# Comparing distance to the site's neighbours, change in volume per atom, maximum gap near the Fermi level and maximum atomic spin moment in point defects in crystals that contain oxygen

Let me start with what is in the table: 14 point defects in crystals that contain oxygen and their distance to the site's neighbours, change in volume per atom, maximum gap near the Fermi level and maximum atomic spin moment, each value from a VASP 6.6.1 calculation with PBEsol.

| crystal | crystal structure | defect | mean distance to neighbours (Å) | change in volume (%) | max. gap near the Fermi level (eV) | max. spin moment of an atom (μB) |
|---|---|---|---|---|---|---|
| MgMnO2 | C2/m | Fe-doped, cell of 32 atoms | 2.17 | -0.622 | 0.408 | 4.35 |
| Ti2GaCuO6 | R3 | Mn-doped, cell of 40 atoms | 2.04 | 0.577 | 0.892 | 4.23 |
| Na2CaOF2 | P4/mmm | Ag-doped, +1% biaxial strain in the (001) plane, cell of 24 atoms | 2.33 | -1.870 | 1.672 | 0.43 |
| Y2TaNbO8 | P2 | 12.5% N | 1.97 | 1.603 | 2.235 | 0.42 |
| BaSrTi2O6 | P4mm | 4.17% N | 1.92 | 0.294 | 1.367 | 0.36 |
| TiO2 | P6_222 | 16.7% Br | 2.51 | 14.092 | 3.326 | 0.36 |
| HfTi3O8 | Pm | P-doped, cell of 24 atoms | 2.64 | -1.906 | 0.860 | 0.31 |
| Si2GeSnO8 | P1 | Al-doped, cell of 24 atoms | 1.74 | 3.962 | 3.002 | 0.22 |
| SiO2 | P3_121 | 11.1% Sb | 1.97 | 6.601 | 3.308 | 0.22 |
| TiWO5 | Cc | Ta-doped, cell of 28 atoms | 1.99 | 0.495 | 1.992 | 0.19 |
| KAlSiO4 | P6_3 | Sb-doped, cell of 42 atoms | 1.95 | 2.971 | 2.275 | 0.17 |
| Li2ZrWO6 | R3 | Nb-doped, cell of 40 atoms | 1.98 | 0.624 | 3.084 | 0.15 |
| Mg2TiSiO6 | R3 | Ga-doped, cell of 40 atoms | 1.97 | 2.460 | 3.280 | 0.07 |
| YAlO3 | R32 | Ca-doped, cell of 40 atoms | 2.35 | -0.194 | 4.133 | 0.05 |

As a rough rule in this table, a larger maximum gap near the Fermi level goes along with a smaller maximum atomic spin moment, with some exceptions. One exception is TiO2 with 16.7% Br against Sb-doped KAlSiO4: TiO2 with 16.7% Br has the larger maximum gap near the Fermi level (3.326 eV against 2.275 eV), yet its maximum atomic spin moment is larger, 0.36 μB against 0.17 μB. A further pair goes against the trend. Comparing Ag-doped Na2CaOF2 with P-doped HfTi3O8, the maximum gap near the Fermi level is 1.672 eV against 0.860 eV, so Ag-doped Na2CaOF2 has the larger maximum gap near the Fermi level, while its maximum atomic spin moment comes out larger: 0.43 μB against 0.31 μB. If we look down the maximum gap near the Fermi level column, Ca-doped YAlO3 has the largest maximum gap near the Fermi level, 4.133 eV, while Fe-doped MgMnO2 has the smallest maximum gap near the Fermi level, 0.408 eV.